Crystals of space group Cm that contain carbon: calculated densities of states near the Fermi level

Listed below are 7 crystals of space group Cm that contain carbon together with their densities of states near the Fermi level. These values were obtained from calculations with PBE performed in VASP 6.6.1. The calculations used structures that had previously been relaxed with PBEsol. The mean atomic mass given in the table was not a result of the calculations but followed directly from the chemical formula.

```
crystal     mean atomic mass (u)  DOS within 0.2 eV of the Fermi level (states/eV per atom)
SnC7                       25.35                                                      0.216
Si2GeC                     35.20                                                      0.134
GeC                        42.32                                                      0.153
Ge5C3                      49.90                                                      0.122
Hf2Ti3C2N3                 56.66                                                      0.309
TiTa2NbC4                  68.84                                                      0.315
VW2CN2                     76.44                                                      0.341
```

Crystals with a higher density of states near the Fermi level generally also had a higher mean atomic mass. An exception to this tendency was SnC7: its density of states near the Fermi level was higher than that of Ge5C3 (0.216 states/eV per atom against 0.122 states/eV per atom), yet its mean atomic mass was lower (25.35 u against 49.90 u). The density of states near the Fermi level ranged from 0.122 states/eV per atom for Ge5C3 to 0.341 states/eV per atom for VW2CN2.